The density of states near the Fermi level and mean nearest-neighbour distance of 13 crystals of space group I4/mmm are listed in the table below. All values were calculated with LAK in VASP.

```json
[
  {"crystal": "VSi2", "DOS within 0.2 eV of the Fermi level (states/eV per atom)": 0.374, "mean nearest-neighbour distance (Å)": 2.561},
  {"crystal": "HfH2", "DOS within 0.2 eV of the Fermi level (states/eV per atom)": 0.176, "mean nearest-neighbour distance (Å)": 2.054},
  {"crystal": "LaPd2Si2", "DOS within 0.2 eV of the Fermi level (states/eV per atom)": 0.459, "mean nearest-neighbour distance (Å)": 2.629},
  {"crystal": "HfAl3", "DOS within 0.2 eV of the Fermi level (states/eV per atom)": 0.290, "mean nearest-neighbour distance (Å)": 2.789},
  {"crystal": "KO2", "DOS within 0.2 eV of the Fermi level (states/eV per atom)": 1.584, "mean nearest-neighbour distance (Å)": 1.765},
  {"crystal": "Hf2Cu", "DOS within 0.2 eV of the Fermi level (states/eV per atom)": 0.416, "mean nearest-neighbour distance (Å)": 2.880},
  {"crystal": "Al3W2", "DOS within 0.2 eV of the Fermi level (states/eV per atom)": 0.384, "mean nearest-neighbour distance (Å)": 2.631},
  {"crystal": "TiSi2", "DOS within 0.2 eV of the Fermi level (states/eV per atom)": 0.635, "mean nearest-neighbour distance (Å)": 2.607},
  {"crystal": "Al3W", "DOS within 0.2 eV of the Fermi level (states/eV per atom)": 0.584, "mean nearest-neighbour distance (Å)": 2.703},
  {"crystal": "Ca", "DOS within 0.2 eV of the Fermi level (states/eV per atom)": 1.351, "mean nearest-neighbour distance (Å)": 3.852},
  {"crystal": "LuRu2Si2", "DOS within 0.2 eV of the Fermi level (states/eV per atom)": 0.468, "mean nearest-neighbour distance (Å)": 2.529},
  {"crystal": "NbPb2O4", "DOS within 0.2 eV of the Fermi level (states/eV per atom)": 0.425, "mean nearest-neighbour distance (Å)": 2.175},
  {"crystal": "HfCr2N3", "DOS within 0.2 eV of the Fermi level (states/eV per atom)": 0.242, "mean nearest-neighbour distance (Å)": 2.101}
]
```

The mean nearest-neighbour distance is largest for Ca (3.852 Å) and smallest for KO2 (1.765 Å). Within this set, the mean nearest-neighbour distance cannot be inferred from the density of states near the Fermi level, as no clear trend connects the two.